I run PBEsol calculations in GPAW for 14 crystals of space group C2/m, and the table shows the resulting formation energy and net spin moment per atom. No calculation goes into the mean atomic mass. The formula fixes it.

| crystal | mean atomic mass (u) | formation energy (eV/atom) | net moment per atom (μB) |
|---|---|---|---|
| ZnFeO2 | 38.31 | -1.04 | 0.0 |
| Ti2TaNbO8 | 41.47 | -2.89 | 0.1 |
| CaTiMn4Si4 | 42.00 | -0.42 | 0.6 |
| Cr2CuS4 | 42.25 | -0.60 | 0.3 |
| Mn2ZnS3 | 45.24 | -0.45 | 1.5 |
| TiFe2 | 53.19 | -0.06 | 0.0 |
| Ta2MnSnO8 | 55.29 | -2.15 | 0.4 |
| FeCo | 57.39 | 0.01 | 2.1 |
| Ni3Cu4 | 61.47 | 0.03 | 0.0 |
| MnZn13 | 64.63 | -0.02 | 0.1 |
| Co2CuRu | 70.62 | 0.24 | 0.6 |
| Co5Ir | 81.15 | 0.05 | 1.3 |
| NiPd | 82.56 | 0.04 | 0.5 |
| FeCoPt | 103.29 | -0.04 | 1.6 |

- The formation energy is highest for Co2CuRu, at 0.24 eV/atom, and lowest for Ti2TaNbO8, at -2.89 eV/atom.
- I see a tendency for the mean atomic mass to be higher in crystals whose formation energy is higher.
- Against this tendency, CaTiMn4Si4 has a higher formation energy than Ta2MnSnO8 (-0.42 eV/atom against -2.15 eV/atom) and yet a lower mean atomic mass (42.00 u against 55.29 u).
- I find the same kind of exception when I compare Ni3Cu4 with FeCoPt. With 0.03 eV/atom against -0.04 eV/atom, Ni3Cu4 has the higher formation energy, and still its mean atomic mass is lower: 61.47 u, where FeCoPt gives 103.29 u.
- Of the crystals in the table, 3 contain oxygen. Their mean formation energy is -2.03 eV/atom, against -0.11 eV/atom for the others.